## Calculated change in volume per atom, distance to the site's neighbours, maximum atomic spin moment and gap between filled and empty levels of point defects in crystals that contain hafnium

The table lists the change in volume per atom, distance to the site's neighbours, maximum atomic spin moment and gap between filled and empty levels of 6 point defects in crystals that contain hafnium, calculated with PBEsol in the unnamed plane-wave code.

\begin{tabular}{lrrrrrr}
\hline
crystal & crystal structure & defect & change in volume (\%) & mean distance to neighbours (Å) & max. spin moment of an atom (μB) & gap between filled and empty levels (eV) \\
\hline
HfO2 & P4\_2/nmc & 12.5\% Fe & -1.1 & 1.845 & 3.061 & 0.5 \\
HfSiO4 & P2\_1 & Fe-doped, cell of 24 atoms & 3.7 & 1.764 & 2.673 & 1.2 \\
HfTi3O8 & Amm2 & 6.25\% F & -2.8 & 1.971 & 0.283 & 0.0 \\
HfGeO4 & F-43m & Ga-doped, cell of 24 atoms & -9.7 & 1.831 & 0.179 & 0.0 \\
ZrHfO4 & P-4m2 & 25\% Bi & 3.3 & 2.210 & 0.116 & 0.1 \\
ZrHfGe2O8 & I-4 & Ga-doped, cell of 24 atoms & 0.8 & 1.858 & 0.099 & 0.0 \\
\hline
\end{tabular}

In most cases, the larger the gap between filled and empty levels, the larger the change in volume per atom. HfO2 with 12.5% Fe runs against this trend: its gap between filled and empty levels is larger than that of ZrHfO4 with 25% Bi (0.5 eV against 0.1 eV), yet its change in volume per atom is smaller (-1.1 % against 3.3 %).